## Crystals of space group I-4m2 that contain phosphorus compared by elastic constant C33, effective hole mass and Young's modulus

Below are 7 crystals of space group I-4m2 that contain phosphorus. For each, elastic constant C33, effective hole mass and Young's modulus were computed with r2SCAN in VASP 6.6.1.

\begin{tabular}{lrrr}
\hline
crystal & C33 (GPa) & hole mass (mₑ) & Young's modulus (GPa) \\
\hline
GaB2PN2 & 431.08 & 0.344 & 403.85 \\
Ga2BAsP2 & 186.08 & 0.216 & 165.11 \\
AlGa2P3 & 140.29 & 0.272 & 135.60 \\
Ga3AsP2 & 132.63 & 0.194 & 127.71 \\
Al3AsP2 & 130.65 & 0.331 & 125.28 \\
AlIn2AsP2 & 101.53 & 0.208 & 93.98 \\
In3AsP2 & 93.14 & 0.120 & 83.81 \\
\hline
\end{tabular}

Effective hole mass and Young's modulus go together, as a rule. A larger effective hole mass mostly comes with a higher Young's modulus. Al3AsP2 and Ga2BAsP2 go against this. Al3AsP2 has the larger effective hole mass (0.331 mₑ against 0.216 mₑ) but the lower Young's modulus (125.28 GPa against 165.11 GPa).

Going down a group gives Al3AsP2 0.331 mₑ, Ga3AsP2 0.194 mₑ, In3AsP2 0.120 mₑ. The effective hole mass goes down every time. GaB2PN2 has the largest effective hole mass in the table, 0.344 mₑ. In3AsP2 has the smallest effective hole mass, 0.120 mₑ.